# Crystals that contain hafnium: shear modulus and bulk modulus

For 12 crystals that contain hafnium, the shear modulus and bulk modulus were calculated with PBEsol in the unnamed code and are given in the table.

```
crystal	structure	shear modulus (GPa)	bulk modulus (GPa)
HfWO5	Pmc2_1	13.43	19
HfSnS4	P2_1/m	24.29	61
HfNbSi	P3m1	41.73	135
HfO2	I4/m	46.02	110
Hf2TaWN2	P4mm	64.93	175
HfVSiC	P4/mmm	84.86	163
Ba3Hf2PbO9	P4/mmm	91.31	152
HfNiSi	half-Heusler	93.65	167
HfN	NiAs type	178.09	280
HfTi3N4	Pm-3m	190.19	291
HfMoN2	P312	191.04	313
ZrHf2C2N	P-3m1	192.41	253
```

Of all entries, HfMoN2 has the highest bulk modulus, at 313 GPa, and HfWO5 the lowest, at 19 GPa. Crystals with a higher shear modulus mostly have a higher bulk modulus as well.

Compare Ba3Hf2PbO9 with Hf2TaWN2: shear modulus 91.31 GPa against 64.93 GPa, bulk modulus 152 GPa against 175 GPa. The shear modulus of Ba3Hf2PbO9 is higher, yet its bulk modulus is lower. Likewise, ZrHf2C2N and HfTi3N4 do not follow the trend. Of the two, ZrHf2C2N has the higher shear modulus (192.41 GPa against 190.19 GPa), while its bulk modulus, 253 GPa, is lower than the 291 GPa of HfTi3N4. For the 5 crystals that contain nitrogen, the mean bulk modulus is 262 GPa, against 115 GPa for the others.